**Mean nearest-neighbour distance, layer spacing and interlayer binding energy for a set of sheets that contain tellurium**

The table below lists the mean nearest-neighbour distance, layer spacing and interlayer binding energy of 8 sheets that contain tellurium, calculated with SevenNet-l3i5+D3(BJ) in SevenNet.

```
crystal,form,mean nearest-neighbour distance (Å),layer spacing (Å),binding energy of the two layers (J/m²)
Bi2Te3,"turned 180°, Te over Te",3.0939,11.489,0.22
Sb2TeSe2,"turned 180°, Se over Te",2.9042,10.810,0.21
BiSbTe2Se,"turned 180°, Te over Sb",3.0105,10.149,0.38
Bi2TeSe2,"parallel, Se over Te",2.9468,9.840,0.40
Sb2Te2Se,"parallel, Te over Te",2.9526,9.664,0.44
In2TeSe,"parallel, Se over Te",2.7602,9.552,0.16
GaInTe2,"parallel, Te over Te",2.6973,9.471,0.17
MoTeSe,"turned 180°, Se over Mo",2.6018,6.665,0.56
```

- Of all entries, Bi2Te3 has the largest layer spacing at 11.489 Å, while MoTeSe has the smallest at 6.665 Å.
- Where mean nearest-neighbour distance is larger, layer spacing is usually larger too.
- Compare Sb2Te2Se with Sb2TeSe2. The mean nearest-neighbour distance of Sb2Te2Se is larger (2.9526 Å against 2.9042 Å), yet its layer spacing (9.664 Å) is smaller than that of Sb2TeSe2 (10.810 Å).
- For the 3 entries that contain bismuth, the mean layer spacing comes to 10.493 Å. For the rest it is 9.232 Å.